For 8 crystals that contain oxygen, the table gives the maximum atomic spin moments, as calculated with vdW-DF-C09 in SIESTA 5.4.2. Structural relaxation was done separately, with PBE. The mean atomic mass follows directly from the formula and was not calculated.

| crystal | mean atomic mass (u) | max. spin moment of an atom (μB) |
|---|---|---|
| Ti2NbPbO6 (R32) | 49.18 | 0.00 |
| Mg3CuO4 (C2/m) | 25.06 | 0.56 |
| VIr3O8 (Cmmm) | 62.97 | 0.72 |
| Sr2RuSnO6 (I4/m) | 49.10 | 1.35 |
| Zr2HfMoO8 (P-4m2) | 48.74 | 1.65 |
| ZnCr2O4 (spinel) | 33.34 | 2.81 |
| TiFeO3 (R3m) | 30.34 | 3.34 |
| MnZnPb2O4 (P4/mmm) | 74.84 | 3.45 |

In this table, maximum atomic spin moment and mean atomic mass show no clear relation. MnZnPb2O4 has the largest maximum atomic spin moment in the table, 3.45 μB, and Ti2NbPbO6 the smallest, 0.00 μB.

It remains open from these calculations whether all of these crystals can be made. Some of them are known only on paper.